Volume per atom and formation energy of crystals of space group P4/mbm

We calculate the volume per atom and formation energy of 8 crystals of space group P4/mbm with PBE+U, running VASP 6.6.1, and collect the results in this table. The formula alone fixes the mean atomic mass, so this column is not a calculated result.

```
crystal    volume per atom (Å³)  formation energy (eV/atom)  mean atomic mass (u)
Eu2Zn2In                   27.6                      -0.287                109.90
Gd2Pd2Bi                   23.8                      -0.838                147.26
Cs2KNiF5                   22.8                      -2.555                 50.96
CsNa2CoF5                  16.5                      -2.646                 36.98
Rb2NaFeF5                  19.8                      -2.660                 38.31
Rb3MnF7                    18.4                      -2.909                 40.39
Cs3MnF7                    21.1                      -2.921                 53.33
BaLa2CoO5                  15.7                      -3.066                 61.56
```

In most cases, a crystal whose volume per atom is larger also has a higher formation energy. Cs3MnF7 and CsNa2CoF5 run against this tendency: Cs3MnF7 has the larger volume per atom (21.1 Å³ against 16.5 Å³), yet its formation energy is lower (-2.921 eV/atom against -2.646 eV/atom). Averaged over the 5 crystals that contain fluorine, the formation energy comes to -2.738 eV/atom. The other crystals give a mean of -1.397 eV/atom.